**Computed shear modulus and formation energy across crystals of three elements**

This table holds calculated shear modulus and formation energy for 11 crystals of three elements. The method was PET-OMAD-S, and the program was UPET 0.3.1. The column of mean atomic mass needs no calculation. The formula fixes it.

| crystal | shear modulus (GPa) | mean atomic mass (u) | formation energy (eV/atom) |
|---|---|---|---|
| ZnHg3Te4 (P-43m) | 13.7 | 147 | −0.195 |
| TaMoN2 (P-3m1) | 208.4 | 76 | −0.862 |
| Sc6As2S (C2/m) | 46.2 | 50 | −1.165 |
| GeSn4Te5 (I4) | 20.2 | 119 | −0.250 |
| In4Sb3P (P-43m) | 19.8 | 107 | −0.080 |
| BaSrAl8 (P4/mmm) | 20.0 | 44 | −0.214 |
| ZrMoSi4 (Cmme) | 80.8 | 50 | −0.507 |
| Zn4Se3S (P-43m) | 29.2 | 66 | −0.706 |
| LuAlSn (Imma) | 23.2 | 107 | −0.396 |
| TiVSi2 (Cmmm) | 58.6 | 39 | −0.483 |
| Na2Cd3Te4 (P-43m) | 7.5 | 99 | −0.496 |

- Top of the range in shear modulus: TaMoN2, 208.4 GPa. Bottom: Na2Cd3Te4, 7.5 GPa.
- In most cases, where the shear modulus is higher, the formation energy is lower.
- Not all pairs follow the trend. GeSn4Te5 has a higher shear modulus than Na2Cd3Te4 (20.2 GPa vs. 7.5 GPa). Its formation energy is higher, though: −0.250 eV/atom vs. −0.496 eV/atom.